This table lists the effective hole mass and minimum direct gap of 7 crystals of two elements, calculated with vdW-DF-cx in SIESTA 5.4.2. The crystal structures were relaxed with PBEsol before these calculations. No calculation is needed for the mean atomic mass, since the formula fixes it.

```json
[
  {"crystal": "Al2Se3", "structure": "Cc", "hole mass (mₑ)": 1.079, "minimum direct gap (eV)": 1.99, "mean atomic mass (u)": 58},
  {"crystal": "Ga2O3", "structure": "R-3c", "hole mass (mₑ)": 1.374, "minimum direct gap (eV)": 2.93, "mean atomic mass (u)": 37},
  {"crystal": "GeO2", "structure": "P4_12_12", "hole mass (mₑ)": 2.721, "minimum direct gap (eV)": 3.35, "mean atomic mass (u)": 35},
  {"crystal": "Al2S3", "structure": "Cc", "hole mass (mₑ)": 1.404, "minimum direct gap (eV)": 2.95, "mean atomic mass (u)": 30},
  {"crystal": "TiO2", "structure": "Pbcn", "hole mass (mₑ)": 1.441, "minimum direct gap (eV)": 2.71, "mean atomic mass (u)": 27},
  {"crystal": "SiO2", "structure": "P4_12_12", "hole mass (mₑ)": 1.797, "minimum direct gap (eV)": 5.71, "mean atomic mass (u)": 20},
  {"crystal": "CO2", "structure": "P4_12_12", "hole mass (mₑ)": 1.422, "minimum direct gap (eV)": 6.61, "mean atomic mass (u)": 15}
]
```

Among these, CO2 has the largest minimum direct gap (6.61 eV) and Al2Se3 has the smallest minimum direct gap (1.99 eV). There is a general tendency here: the mean atomic mass is mostly lower where the minimum direct gap is larger. Not every pair fits. The minimum direct gap of GeO2 is larger than that of TiO2 (3.35 eV against 2.71 eV), and still the mean atomic mass of GeO2 is higher (35 u against 27 u). The series CO2 6.61 eV, SiO2 5.71 eV, GeO2 3.35 eV swaps one element for the next one down its group, and each time the minimum direct gap goes down.